**Point defects in crystals that contain tin compared by maximum atomic spin moment and distance to the site's neighbours**

Below are 9 point defects in crystals that contain tin. For each, the table gives maximum atomic spin moment and distance to the site's neighbours, calculated with PBEsol in Quantum ESPRESSO 7.5.

| crystal | crystal structure | defect | max. spin moment of an atom (μB) | mean distance to neighbours (Å) |
|---|---|---|---|---|
| HfSn3O8 | C222 | 12.5% N | 0.69 | 2.125 |
| MgRuSn4 | I4/mcm | Fe-doped, cell of 24 atoms | 0.63 | 2.795 |
| Ba3Hf2SnO9 | P-3m1 | N-doped, cell of 30 atoms | 0.60 | 2.143 |
| SnSiO4 | P2 | 8.33% N | 0.49 | 1.767 |
| WSnO5 | C2 | Al-doped, cell of 28 atoms | 0.36 | 1.934 |
| Si2Ge3SnN8 | Imm2 | B-doped, cell of 28 atoms | 0.22 | 2.040 |
| Li8SnO6 | R-3 | 6.25% Pb | 0.12 | 2.246 |
| TiSnS4 | I-4 | In-doped, cell of 30 atoms | 0.10 | 2.464 |
| Mg2GeSnO6 | R3 | In-doped, cell of 40 atoms | 0.09 | 2.188 |

In this table, distance to the site's neighbours and maximum atomic spin moment show no clear relation. At the top of the range is HfSn3O8 with 12.5% N, with the largest maximum atomic spin moment: 0.69 μB. At the bottom is In-doped Mg2GeSnO6, with 0.09 μB.